## Table of Fermi velocity and density of states near the Fermi level for crystals of two elements

The table lists the Fermi velocity and density of states near the Fermi level of 11 crystals of two elements, calculated with WC in SIESTA. The structures used here had been relaxed with PBEsol in a previous step.

```
crystal	mean Fermi velocity (×10⁵ m/s)	DOS within 0.2 eV of the Fermi level (states/eV per atom)
TiN (rock salt)	7.39	0.399
CuMo (P4/nmm)	4.05	0.572
Fe3Pd (R-3m)	3.07	0.870
MoN (WC type)	6.41	0.529
ZrN (rock salt)	10.69	0.317
FeCo (Cmmm)	3.73	0.842
FeCu (R-3m)	3.88	0.831
FePd (R-3m)	3.91	0.847
YSi2 (P6/mmm)	6.59	0.614
Li2Ag (P6/mmm)	8.00	0.335
WN (WC type)	7.26	0.494
```

Crystals with a higher density of states near the Fermi level mostly have a lower Fermi velocity. FePd and FeCo run against this tendency. The density of states near the Fermi level is 0.847 states/eV per atom for FePd and 0.842 states/eV per atom for FeCo, but the Fermi velocity of FePd, 3.91 ×10⁵ m/s, is higher than that of FeCo, 3.73 ×10⁵ m/s. Averaged over the 4 crystals that contain iron, the density of states near the Fermi level is 0.847 states/eV per atom, compared with 0.466 states/eV per atom for the rest.